**Calculated mean nearest-neighbour distance and density of crystals of space group I4_1/amd that contain indium**

The table below lists the mean nearest-neighbour distance and density of 7 crystals of space group I4_1/amd that contain indium, which we calculate with PET-MAD-S 1.6 in UPET 0.3.1. The column for mean atomic mass comes from the formula alone and not from the calculations.

| crystal | mean atomic mass (u) | mean nearest-neighbour distance (Å) | density (g/cm³) |
|---|---|---|---|
| LiInO2 | 38 | 2.165 | 5.854 |
| ScInN2 | 47 | 2.243 | 6.527 |
| YInN2 | 58 | 2.305 | 7.058 |
| In2S3 | 65 | 2.517 | 4.521 |
| InAgSe2 | 95 | 2.712 | 6.978 |
| NbIn | 104 | 2.929 | 8.756 |
| In | 115 | 3.033 | 7.085 |

Ranked by mean atomic mass or by mean nearest-neighbour distance, the crystals stand in the same order throughout.